Calculated values of the Debye temperature and volume per atom are given below for 11 crystals that contain zirconium. They were obtained with PET-MAD-S 1.6, using UPET. The column of mean atomic masses is derived from the formulae and does not depend on the calculations.

```
crystal	structure	elastic Debye temperature (K)	volume per atom (Å³)	mean atomic mass (u)
Ba2ZrTiO6	Fm-3m	567	13.73	51
ZrHf2C2N	I4mm	554	12.41	81
Zr2Hf2CN2	P2	510	13.88	83
ZrTaSi2Ge2	P2	447	16.19	79
ZrW3O8	P1	505	10.56	64
ZrWSe4	Pc	248	22.25	98
ZrNb3C4	Pmmm	705	11.66	52
Zr4GeP7	Pm	485	17.10	55
Zr3HfNbC3N2	Imm2	625	12.28	61
Zr3InN4	Pm-3m	564	12.33	56
ZrHf3N4	R-3m	479	11.77	85
```

As a rule, though not without exceptions, the crystals with the higher mean atomic masses are those with the lower Debye temperatures. The tendency does not hold for ZrHf2C2N and Zr4GeP7. Here ZrHf2C2N has the higher mean atomic mass (81 u, against 55 u for Zr4GeP7), but its Debye temperature, 554 K, is higher than the 485 K found for Zr4GeP7. A mean Debye temperature of 598 K is obtained for the 4 crystals that contain carbon, as compared with 471 K for the others. Among the crystals listed, ZrNb3C4 has the highest Debye temperature, at 705 K, whereas the lowest Debye temperature, 248 K, belongs to ZrWSe4.